Data on layer spacing and effective electron mass for sheets that contain iodine

Listed below are 9 sheets that contain iodine with their layer spacing and effective electron mass, all calculated with r2SCAN+D3(BJ) in VASP.

```
crystal       form  layer spacing (Å)  electron mass (mₑ)
BiSbS2I2  2 layers              8.593               0.340
PbI2      3 layers              7.125               0.268
BiTeI     3 layers              7.071               0.321
SbI3      2 layers              6.986               0.409
CdI2      2 layers              6.945               0.458
MgI2      2 layers              6.916               0.397
Cd2I3Cl   2 layers              6.886               0.438
HgI2      2 layers              6.362               0.308
CuI       5 layers              6.279               0.241
```

CdI2 has the largest effective electron mass in the table, at 0.458 mₑ, and CuI the smallest, at 0.241 mₑ. No clear relation between effective electron mass and layer spacing appears in this table.